### Maximum shift of a host atom, gap between filled and empty levels, outward shift of the neighbours and defect formation energy of point defects in crystals that contain sulfur, calculated values

Using Quantum ESPRESSO 7.5 with PBE, the maximum shift of a host atom, gap between filled and empty levels, outward shift of the neighbours and defect formation energy were calculated for 6 point defects in crystals that contain sulfur, and the results are collected below.

```
crystal    crystal structure                                                               defect  max. shift of a host atom (Å)  gap between filled and empty levels (eV)  mean outward shift of neighbours (Å)  defect formation energy (eV)
Li8SeS3                Pm-3m                                          S vacancy, cell of 47 atoms                            0.0                                     1.180                                  0.02                           4.7
PbS                rock salt                                   S-on-Pb antisite, cell of 32 atoms                            0.3                                     0.000                                  0.03                           1.8
Zr2HfGeS8              P-42m                                         Zr vacancy, cell of 23 atoms                            0.2                                     0.000                                  0.08                           7.3
ZnCdSeS                 Pmm2                                          S vacancy, cell of 31 atoms                            0.7                                     1.410                                 -0.07                           2.6
WS2                        –                             S-on-W antisite, sheet, cell of 36 atoms                            0.1                                     0.498                                  0.06                           7.2
Zn2SeS                 P-4m2  Se vacancy, +3% biaxial strain in the (001) plane, cell of 31 atoms                            0.7                                     1.615                                 -0.12                           3.5
```

A larger outward shift of the neighbours is, for the most part, accompanied by a smaller gap between filled and empty levels. The S-on-W antisite in WS2 and the S-on-Pb antisite in PbS run against this tendency. The outward shift of the neighbours of the S-on-W antisite in WS2 is larger (0.06 Å against 0.03 Å), yet its gap between filled and empty levels is larger (0.498 eV against 0.000 eV). A mean gap between filled and empty levels of 1.402 eV is found for the 3 entries that contain selenium, as against 0.166 eV for the others. The defects considered are neutral. Their energies are given for exchange of atoms with the pure elements.